**Computed maximum gap near the Fermi level, maximum shift of a host atom and outward shift of the neighbours of point defects in crystals that contain phosphorus**

For 14 point defects in crystals that contain phosphorus, maximum gap near the Fermi level, maximum shift of a host atom and outward shift of the neighbours were calculated with r2SCAN in the unnamed code. The table sums up what came out.

```
crystal     crystal structure                                                                          defect  max. gap near the Fermi level (eV)  max. shift of a host atom (Å)  mean outward shift of neighbours (Å)
Al2Ga4InP7                R3m                                In-on-P antisite (site 3 of 7), cell of 42 atoms                               0.794                          0.227                                   0.2
Al4CdP4Se                 R3m                                      Al vacancy (site 4 of 4), cell of 39 atoms                               0.923                          0.285                                   0.2
Ca3As2P                 P-62m                                      Ca vacancy (site 2 of 2), cell of 35 atoms                               0.241                          0.133                                   0.1
IrGeP                  Pmn2_1                                                    Ge vacancy, cell of 23 atoms                               0.292                          0.323                                   0.0
BP                zinc blende                                                     B vacancy, cell of 53 atoms                               0.653                          0.021                                   0.0
AlGaSbP                    Cm  Al-on-Ga antisite, −1.5% biaxial strain in the (10-10) plane, cell of 36 atoms                               0.553                          0.028                                   0.0
Ga2In2AsP3               Cmm2                                             As-on-In antisite, cell of 32 atoms                               0.401                          0.106                                   0.0
Al2InAs2P                P3m1                      P-on-As antisite (next to 3 Al and 1 In), cell of 54 atoms                               1.819                          0.059                                  -0.1
Ag10SbPS8                  Cm                                      Ag vacancy (site 3 of 6), cell of 39 atoms                               1.264                          1.046                                  -0.1
GaInP2                   P3m1                                              P-on-In antisite, cell of 36 atoms                               0.401                          0.251                                  -0.1
Al4AsP3                  Amm2                                       P vacancy (site 1 of 2), cell of 31 atoms                               0.893                          0.603                                  -0.1
GaAlP2                   P3m1                             P vacancy (next to 1 Al and 3 Ga), cell of 35 atoms                               1.021                          0.195                                  -0.2
In4PN3                  P-43m                                                     P vacancy, cell of 31 atoms                               0.239                          0.224                                  -0.2
Ga3In2P3S3               Pmm2                                       S vacancy (2-fold site), cell of 32 atoms                               1.152                          0.431                                  -0.4
```

The Ag vacancy in Ag10SbPS8 comes out on top for maximum shift of a host atom with 1.046 Å, while the B vacancy in BP sits at the bottom with 0.021 Å. We could not find any clear link between outward shift of the neighbours and maximum shift of a host atom in these results.